Computed net spin moment per atom and band gap on the k-point mesh of crystals of space group R-3m

For 11 crystals of space group R-3m we computed the net spin moment per atom and band gap on the k-point mesh at the r2SCAN level in VASP. The results are given in the following table. Before these calculations, all structures were relaxed with PBE+U. A gap below 0.1 eV counts as zero. We list the mean atomic mass for reference. It is taken from the formula rather than computed.

```
crystal      net moment per atom (μB)  gap on the k-point mesh (eV)  mean atomic mass (u)
VTl2AgF6                         0.00                           0.0                 68.16
Cs4MnPd3F12                      0.15                           1.3                 56.69
YCr4Bi3O14                       0.36                           0.0                 52.17
Rb2ZrCo3F12                      0.17                           1.7                 37.05
Ca5HfMn4O15                      0.00                           1.4                 33.54
K2SrMn2F8                        0.00                           3.1                 32.90
Mn3Cr2FeO8                       1.64                           0.0                 32.33
K4MnNi3F12                       0.05                           2.6                 30.77
K2NiS2O6                         0.00                           2.9                 27.00
K2NaV3F12                        0.33                           0.0                 26.78
Li4ZnCr3O8                       0.50                           0.0                 23.57
```

The 3 crystals that contain chromium have a mean band gap on the k-point mesh of 0.0 eV, compared with 1.6 eV for the others. Crystals with a larger net spin moment per atom tend to have a smaller band gap on the k-point mesh, though not in every case. For Rb2ZrCo3F12 against VTl2AgF6 it works the other way: the larger net spin moment per atom belongs to Rb2ZrCo3F12 (0.17 μB against 0.00 μB), but the band gap on the k-point mesh of Rb2ZrCo3F12 is larger (1.7 eV against 0.0 eV).

Calculations of this kind do not show whether all of these crystals can be made, and some of them exist only on paper.